## Crystals that contain selenium: effective hole masses

We compute the effective hole masses of 6 crystals that contain selenium with TASK, using VASP, and collect the results in the table. A relaxation with HSE06+D3 precedes these calculations and fixes the structures. The mean atomic mass does not come from the calculations but follows from the formula.

| crystal | structure | mean atomic mass (u) | hole mass (mₑ) |
|---|---|---|---|
| Bi4Sb2Se3 | P-3m1 | 146.26 | 0.192 |
| Bi4P2Se3 | P-3m1 | 126.09 | 0.287 |
| In2TeSe | P-3m1 | 109.05 | 0.311 |
| SiSe2 | CdI2 type | 62.01 | 0.385 |
| Al2Se5 | C2/m | 64.12 | 0.916 |
| SeCO | R3m | 35.66 | 3.409 |

The effective hole mass ranges from 0.192 mₑ for Bi4Sb2Se3 to 3.409 mₑ for SeCO. Crystals with a higher mean atomic mass mostly have a smaller effective hole mass. An exception is Al2Se5, whose mean atomic mass of 64.12 u is higher than that of SiSe2 (62.01 u), while its effective hole mass, 0.916 mₑ, is larger than that of SiSe2, 0.385 mₑ.